# Sheets that contain tellurium: calculated ionisation energy, band gap and electron affinity

Listed below are 8 sheets that contain tellurium with their ionisation energy, band gap and electron affinity, all calculated with SCAN using VASP. The structures were not relaxed with the method used here but with r2SCAN.

```
crystal      ionisation energy (eV)  band gap (eV)  electron affinity (eV)
AlTe                            5.0          1.756                     3.2
Al3GaTe4                        5.1          1.586                     3.5
AlGaTe2                         5.1          1.575                     3.6
AlGa3Te4                        5.2          1.258                     3.9
GaTe                            5.2          1.151                     4.0
Pt3Te2Se2S2                     5.3          0.932                     4.3
Pt3Te4S2                        4.8          0.520                     4.3
Hf2TeSeS2                       5.5          0.285                     5.2
```

In general, the band gap is smaller where the electron affinity is larger. The values of band gap span from 1.756 eV for AlTe down to 0.285 eV for Hf2TeSeS2.